# Computed reflectance at 589 nm, band gap and formation energy across crystals that contain sulfur

The table lists the reflectance at 589 nm, band gap and formation energy of 13 crystals that contain sulfur, calculated with rev-vdW-DF2 in VASP 6.6.1. Unlike the other columns, the mean atomic mass follows directly from the formula.

| crystal | mean atomic mass (u) | reflectance at 589 nm (%) | band gap (eV) | formation energy (eV/atom) |
|---|---|---|---|---|
| TiS2 (P6_3/mmc) | 37.33 | 27.7 | 0.00 | -1.3196 |
| TaS2 (R-3m) | 81.69 | 30.9 | 0.00 | -1.1768 |
| AgAuS2 (C2/m) | 92.24 | 47.0 | 0.00 | -0.1293 |
| SnS (Cmcm) | 75.38 | 55.0 | 0.33 | -0.5882 |
| SiSbTe2S (P1) | 87.42 | 50.3 | 0.53 | -0.2193 |
| Lu2S3 (Pnma) | 89.22 | 29.8 | 0.59 | -2.1640 |
| Si2Sb2Te3S3 (P1) | 77.87 | 48.6 | 0.63 | -0.2823 |
| SiSbS3 (R-3) | 49.20 | 40.8 | 0.84 | -0.5040 |
| Si2Sb2TeS5 (P1) | 58.76 | 44.4 | 0.87 | -0.4297 |
| PdGeS3 (C2/m) | 55.05 | 36.9 | 1.04 | -0.4426 |
| PbS (Cmcm) | 119.63 | 46.1 | 1.06 | -0.6280 |
| Zr2PtS6 (P-31m) | 63.32 | 40.0 | 1.13 | -1.2111 |
| Sb2S3 (Pnma) | 67.94 | 49.4 | 1.21 | -0.3946 |

The highest reflectance at 589 nm in the table belongs to SnS, at 55.0 %. The lowest reflectance at 589 nm belongs to TiS2, at 27.7 %. Crystals with a higher formation energy tend to have a higher reflectance at 589 nm. The tendency does not hold for AgAuS2 and SnS. Although AgAuS2 has the higher formation energy, -0.1293 eV/atom compared with -0.5882 eV/atom, its reflectance at 589 nm of 47.0 % is lower than the 55.0 % of SnS. Crystals that contain antimony, 5 in number, average a reflectance at 589 nm of 46.7 %. The rest average 39.2 %.